The table lists the mean nearest-neighbour distance, formation energy and density of 14 crystals that contain tantalum, as calculated with HSE06 in the unnamed code. The mean atomic mass is derived from the chemical formula rather than from the calculations.

```json
[
  {"crystal": "Ta2O5", "structure": "Pbam", "mean nearest-neighbour distance (Å)": 1.8529, "mean atomic mass (u)": 63.13, "formation energy (eV/atom)": -2.863, "density (g/cm³)": 5.9},
  {"crystal": "Li2TaNbO6", "structure": "R3", "mean nearest-neighbour distance (Å)": 1.9206, "mean atomic mass (u)": 38.37, "formation energy (eV/atom)": -2.729, "density (g/cm³)": 6.1},
  {"crystal": "Ta2O5", "structure": "Cmmm", "mean nearest-neighbour distance (Å)": 1.9306, "mean atomic mass (u)": 63.13, "formation energy (eV/atom)": -2.938, "density (g/cm³)": 7.6},
  {"crystal": "TaSiC2", "structure": "P-4m2", "mean nearest-neighbour distance (Å)": 1.9666, "mean atomic mass (u)": 58.26, "formation energy (eV/atom)": 0.199, "density (g/cm³)": 7.9},
  {"crystal": "Na2TaNbO6", "structure": "R3", "mean nearest-neighbour distance (Å)": 2.0037, "mean atomic mass (u)": 41.58, "formation energy (eV/atom)": -2.659, "density (g/cm³)": 5.8},
  {"crystal": "TaNbAg2O6", "structure": "R3", "mean nearest-neighbour distance (Å)": 2.0204, "mean atomic mass (u)": 58.56, "formation energy (eV/atom)": -2.013, "density (g/cm³)": 8.0},
  {"crystal": "TaNbN2", "structure": "Amm2", "mean nearest-neighbour distance (Å)": 2.1895, "mean atomic mass (u)": 75.47, "formation energy (eV/atom)": -1.240, "density (g/cm³)": 12.0},
  {"crystal": "TaNb5N6", "structure": "P-62m", "mean nearest-neighbour distance (Å)": 2.1896, "mean atomic mass (u)": 60.79, "formation energy (eV/atom)": -1.259, "density (g/cm³)": 9.7},
  {"crystal": "TaMoN2", "structure": "P-6m2", "mean nearest-neighbour distance (Å)": 2.1915, "mean atomic mass (u)": 76.23, "formation energy (eV/atom)": -0.714, "density (g/cm³)": 12.3},
  {"crystal": "Ta5NbN6", "structure": "P-62m", "mean nearest-neighbour distance (Å)": 2.1947, "mean atomic mass (u)": 90.14, "formation energy (eV/atom)": -1.215, "density (g/cm³)": 14.3},
  {"crystal": "TaNi2Si2", "structure": "I4/mmm", "mean nearest-neighbour distance (Å)": 2.3313, "mean atomic mass (u)": 70.90, "formation energy (eV/atom)": -0.573, "density (g/cm³)": 9.3},
  {"crystal": "TaWMo2Si4Ge4", "structure": "Imm2", "mean nearest-neighbour distance (Å)": 2.6391, "mean atomic mass (u)": 79.96, "formation energy (eV/atom)": -0.263, "density (g/cm³)": 9.2},
  {"crystal": "TaPd", "structure": "P4/nmm", "mean nearest-neighbour distance (Å)": 2.6864, "mean atomic mass (u)": 143.69, "formation energy (eV/atom)": -0.503, "density (g/cm³)": 14.6},
  {"crystal": "TaMo", "structure": "CsCl type", "mean nearest-neighbour distance (Å)": 2.7781, "mean atomic mass (u)": 138.45, "formation energy (eV/atom)": -0.209, "density (g/cm³)": 13.9}
]
```

- Where the mean nearest-neighbour distance is larger, the density is usually higher too.
- Not all crystals follow this pattern. For TaWMo2Si4Ge4, the mean nearest-neighbour distance is 2.6391 Å and thus larger than the 2.1895 Å of TaNbN2, while the density of TaWMo2Si4Ge4 (9.2 g/cm³) is lower than that of TaNbN2 (12.0 g/cm³).
- Against the tendency as well, a density of 5.8 g/cm³ is computed for Na2TaNbO6, which is lower than the 6.1 g/cm³ of Li2TaNbO6, although the mean nearest-neighbour distance of Na2TaNbO6 (2.0037 Å) is larger than that of Li2TaNbO6 (1.9206 Å).
- Although the mean nearest-neighbour distance is almost equal for TaNb5N6 (2.1896 Å) and Ta5NbN6 (2.1947 Å), the density differs clearly, at 9.7 g/cm³ against 14.3 g/cm³.
- At the top of the range in mean nearest-neighbour distance stands TaMo with 2.7781 Å. At the bottom stands Ta2O5 (Pbam) with 1.8529 Å.